Calculated band gaps for crystals of space group Cm

This table covers 15 crystals of space group Cm. Listed are band gaps, calculated at the revPBE level with GPAW. Crystal structures were relaxed beforehand with PBEsol. Mean atomic mass is taken from the formula and is not an output of the calculations.

```
crystal      mean atomic mass (u)  band gap (eV)
GaInBN3                        40          1.323
MgTi2ZnO6                      28          3.199
AlGa2InP4                      51          1.408
MgZnGe2O6                      33          1.966
AlGa2InAs4                     73          0.538
Mg3CdO4                        31          1.544
In3Cu5O4                       61          0.000
ScAl2InO6                      31          3.566
AlGa4In3Sb8                   102          0.000
ScInBN3                        35          1.727
MgZnSi2O6                      24          3.640
Fe2CoNiB2                      42          0.000
ZrTi3S7O                       40          0.482
Cd3Se2S                        88          0.873
MgZnSn2O6                      42          1.726
```

Band gap decreases steadily down the group: MgZnSi2O6 3.640 eV, MgZnGe2O6 1.966 eV, MgZnSn2O6 1.726 eV. Mean atomic mass generally runs against band gap: crystals whose band gap is larger mostly have a lower mean atomic mass. Compare Cd3Se2S and Fe2CoNiB2: Cd3Se2S has the larger band gap (0.873 eV, 0.000 eV), yet its mean atomic mass of 88 u is higher than that of Fe2CoNiB2, 42 u. Averaged over the 4 crystals that contain zinc, band gap is 2.633 eV. Over the other crystals it is 1.042 eV.